Below are 7 crystals that contain iridium. Their mean nearest-neighbour distance, density and density of states near the Fermi level come from PBE calculations carried out in GPAW 26.7.0. The mean atomic mass is not a result of the calculations. It follows from the formula.

\begin{tabular}{lrrrrr}
\hline
crystal & structure & mean nearest-neighbour distance (Å) & density (g/cm³) & DOS within 0.2 eV of the Fermi level (states/eV per atom) & mean atomic mass (u) \\
\hline
TiIr & CsCl type & 2.7013 & 13.14 & 1.7 & 120 \\
IrSi & CsCl type & 2.6013 & 13.50 & 1.1 & 110 \\
Ir3W & Cu3Au type & 2.7511 & 21.44 & 0.7 & 190 \\
GaIr2Sb & P-6m2 & 2.6311 & 13.07 & 0.4 & 144 \\
GaIr2As & P-6m2 & 2.5540 & 13.17 & 0.4 & 132 \\
CoIr2Si6 & P-3m1 & 2.3881 & 7.64 & 0.3 & 68 \\
Ni2IrSi6 & P-3m1 & 2.3704 & 6.20 & 0.3 & 53 \\
\hline
\end{tabular}

The largest mean nearest-neighbour distance belongs to Ir3W, at 2.7511 Å. The smallest belongs to Ni2IrSi6, at 2.3704 Å. Comparing any two crystals, the one with the larger mean nearest-neighbour distance usually has the higher mean atomic mass too. TiIr and GaIr2Sb go against this tendency: TiIr has the larger mean nearest-neighbour distance (2.7013 Å against 2.6311 Å), yet its mean atomic mass, 120 u, is lower than that of GaIr2Sb, 144 u.

PBE usually gives volumes slightly larger than measured, and so densities slightly too low.